Calculated densities of states near the Fermi level for 10 crystals that contain tin are tabulated here. Method: LDA, program: GPAW with local orbitals. Relaxation was done separately, with r2SCAN+D3(BJ), ahead of these calculations. The mean atomic mass follows directly from the formula and is not a calculated value.

| crystal | structure | DOS within 0.2 eV of the Fermi level (states/eV per atom) | mean atomic mass (u) |
|---|---|---|---|
| TiTaSnS6 | R3 | 0.20 | 60 |
| TaSnS4 | P2/m | 0.42 | 71 |
| TiSnSe3S | Pm | 0.32 | 73 |
| SnTeS | P6_3mc | 0.61 | 93 |
| TaSnS4 | P3m1 | 0.35 | 71 |
| ZrTaSnSe6 | P3m1 | 0.31 | 96 |
| HfSnSe2S2 | P2/m | 0.23 | 87 |
| ZrSnSe2S2 | Cm | 0.24 | 72 |
| VSnSe2S2 | Pm | 0.49 | 65 |
| NbSnS4 | P3m1 | 0.39 | 57 |

The density of states near the Fermi level is highest for SnTeS and lowest for TiTaSnS6, at 0.61 states/eV per atom and 0.20 states/eV per atom. In this set, the mean atomic mass does not follow the density of states near the Fermi level in any clear way. Whether every crystal here can actually be made is not settled by calculations of this kind. Some are known only on paper.